# Minimum direct gaps of crystals that contain aluminium

Calculations with revPBE in SIESTA give the minimum direct gaps shown here. The set holds 18 crystals that contain aluminium. Each crystal structure was first relaxed with PBE, then used in these calculations. One column is different. The mean atomic mass comes from the formula, not from the calculations.

```
crystal     structure  minimum direct gap (eV)  mean atomic mass (u)
Al2O3             R-3                     5.78                  20.4
ScAlO3           Pnma                     4.75                  24.0
Al3GaO6            R3                     4.68                  24.7
ScAlMgO4          R3m                     4.37                  22.9
YAlO3        P6_3/mmc                     3.96                  32.8
SrHfAl2O6         R32                     3.75                  41.6
NbAlO4           C2/m                     3.74                  30.6
LaYAl2O6        P-3m1                     3.69                  37.8
CaAl4PbS8        P422                     3.31                  43.7
AlGaO3           C2/m                     3.25                  28.9
ScZn2Al3O8         Cm                     3.02                  27.5
Al3BiO6            R3                     2.79                  38.6
Y2AlBN4            Cm                     2.25                  34.0
Al2Ga3P5          R3m                     1.92                  41.8
Ba2TaAlO6      P4/mmm                     1.37                  57.9
Al2GaAs3        I-4m2                     1.31                  58.1
AlFe2BiO6          R3                     0.84                  44.4
Al4SbAsP2         R3m                     0.71                  45.8
```

Minimum direct gap spans from 0.71 eV for Al4SbAsP2 to 5.78 eV for Al2O3. So Al2O3 has the largest minimum direct gap and Al4SbAsP2 the smallest minimum direct gap. There is a tendency here. Crystals with a higher mean atomic mass mostly show a smaller minimum direct gap. One exception is SrHfAl2O6 compared with ScZn2Al3O8. The mean atomic mass of SrHfAl2O6 is higher (41.6 u against 27.5 u). Its minimum direct gap, 3.75 eV, is still larger than the 3.02 eV of ScZn2Al3O8. Group the crystals by whether they contain oxygen. There are 13 that do, with a mean minimum direct gap of 3.54 eV. The others have a mean of 1.90 eV.